The table below covers 8 crystals of space group P-4m2. Its columns give the density, elastic constant C33, maximum zone-centre phonon frequency without LO shift and elastic constant C12. None of these values was measured. They come from PET-OMat-S calculations in UPET 0.3.1.

```
crystal     density (g/cm³)  C33 (GPa)  max. phonon at Γ, no LO shift (cm⁻¹)  C12 (GPa)
Na2MnCoAs2            4.685      53.00                                   263       19.2
LuMgAl3In3            6.047      83.13                                   226       32.0
LuMgIn3Tl3            9.164      53.66                                   127       33.1
GeSnPbC               7.068      77.33                                   448       38.2
ZnCuS2                4.236      90.09                                   300       46.9
Zr8N5                 6.803     247.51                                   528      119.2
Mn3Co3Si2             7.287     188.91                                   349      127.8
V3Zn3Ga2N2            6.096      80.23                                   649      161.8
```

The highest maximum zone-centre phonon frequency without LO shift belongs to V3Zn3Ga2N2 (649 cm⁻¹). The lowest maximum zone-centre phonon frequency without LO shift belongs to LuMgIn3Tl3 (127 cm⁻¹). Crystals with a higher elastic constant C12 tend to have a higher maximum zone-centre phonon frequency without LO shift as well. The tendency does not always hold. For LuMgIn3Tl3 the elastic constant C12 is 33.1 GPa, for Na2MnCoAs2 it is 19.2 GPa. The maximum zone-centre phonon frequency without LO shift of LuMgIn3Tl3 is 127 cm⁻¹, which is lower than the 263 cm⁻¹ of Na2MnCoAs2.

Some of these crystals exist only on paper. Calculations of this kind cannot show which of them can be made.